# Calculated minimum direct gap and effective hole mass of crystals of three elements

Using vdW-DF2 as implemented in SIESTA, we computed the minimum direct gap and effective hole mass of 11 crystals of three elements. The table below summarizes these values. All structures had previously been relaxed with r2SCAN, a different method from the one used for the properties. The mean atomic mass listed here is fixed by the formula and is therefore not an outcome of the calculations.

```
crystal	structure	mean atomic mass (u)	minimum direct gap (eV)	hole mass (mₑ)
Sc2Hg3Sb4	P-43m	131	0.6	0.14
ScNbO4	P-4m2	34	2.1	1.35
LaNbO4	P-4m2	49	2.1	7.89
LuNbO4	P-4m2	55	2.0	1.46
HfGeO4	Cmmm	53	1.5	1.71
Al2SbAs	R3m	63	0.6	0.21
InAlN2	Cm	42	1.5	0.46
RbPbCl3	cubic perovskite	80	2.2	0.21
LiGaSe2	I-42d	59	2.2	0.45
ScAl3N4	Cm	23	3.8	2.86
TiRuO3	R3c	39	0.5	1.04
```

- In general, the mean atomic mass is lower where the effective hole mass is larger, although the trend is not strict.
- The trend does not hold for LaNbO4 and ScNbO4. Although the effective hole mass of LaNbO4, 7.89 mₑ, is larger than that of ScNbO4, 1.35 mₑ, its mean atomic mass is higher, at 49 u against 34 u.
- For the 3 crystals that contain niobium, the mean effective hole mass comes to 3.57 mₑ, against 0.89 mₑ for all others.
- Among these crystals, LaNbO4 has the largest effective hole mass at 7.89 mₑ, while Sc2Hg3Sb4 has the smallest at 0.14 mₑ.